Calculated maximum shift of a host atom and defect formation energy across point defects in crystals that contain carbon

For 11 point defects in crystals that contain carbon, the table gives the maximum shift of a host atom and defect formation energy that SevenNet 0.13.0 yields at the SevenNet-l3i5 level.

```
crystal	crystal structure	defect	max. shift of a host atom (Å)	defect formation energy (eV)
HfC	P6_3/mmc	Hf vacancy, cell of 31 atoms	0.15	6.8
WSiC2	P3m1	Si vacancy (site 1 of 2), cell of 31 atoms	0.33	5.6
Ta2VC3	P-3m1	V vacancy, cell of 23 atoms	0.07	4.7
CsCuC2	P4_2/mmc	Cu vacancy, cell of 31 atoms	0.10	3.1
TaNbCN	Pmm2	C vacancy (next to 2 Nb and 4 Ta), cell of 31 atoms	0.07	1.1
Si3C2	R-3m	F interstitial, cell of 41 atoms	0.10	0.5
Zr2Ti2CN3	R3m	Zr-on-Ti antisite (next to 3 C and 3 N), cell of 32 atoms	0.07	0.2
GeC	Imm2	H interstitial, cell of 31 atoms	0.23	0.0
Hf2Al4C5	R-3m	O interstitial, cell of 34 atoms	0.33	-0.7
TaNb2SiC4	P3m1	Ta-on-Si antisite, cell of 32 atoms	0.13	-0.8
NbSi3C4	P3m1	Si-on-Nb antisite, cell of 32 atoms	0.25	-0.8
```

The mean maximum shift of a host atom reaches 0.09 Å among the 3 crystals that contain tantalum and 0.20 Å among the rest. In this table, the defect formation energy and the maximum shift of a host atom show no clear relation. The study treats neutral defects only and takes the pure elements as the source and sink of exchanged atoms.